Crystals of space group Pm that contain boron: lattice parameter c, Young's modulus and bulk modulus

Here you will find 7 crystals of space group Pm that contain boron, each with its lattice parameter c, Young's modulus and bulk modulus as calculated in SevenNet at the SevenNet-l3i5 level.

```
crystal       c (Å)  Young's modulus (GPa)  bulk modulus (GPa)
MnCoNi2B4    5.4139                 247.15               278.8
Mn2FeCoB4    5.4341                 252.94               232.3
MnW3B8       7.1513                 337.88               311.2
CrCoNi2B4    5.4370                 232.48               260.7
Fe5Ni3B4     5.0487                 241.57               202.4
CrFeCoMo3B4  5.6413                 297.66               295.7
Fe3CoB4      5.3694                 254.83               246.8
```

The largest lattice parameter c belongs to MnW3B8, and the smallest to Fe5Ni3B4. The bulk modulus mostly rises along with the lattice parameter c. Mn2FeCoB4 and MnCoNi2B4 go against this: Mn2FeCoB4 has a lattice parameter c of 5.4341 Å and MnCoNi2B4 one of 5.4139 Å, but the bulk modulus is 232.3 GPa for Mn2FeCoB4 and 278.8 GPa for MnCoNi2B4, so that of Mn2FeCoB4 is lower. The 4 crystals that contain iron have a mean lattice parameter c of 5.3734 Å, the others one of 6.0007 Å.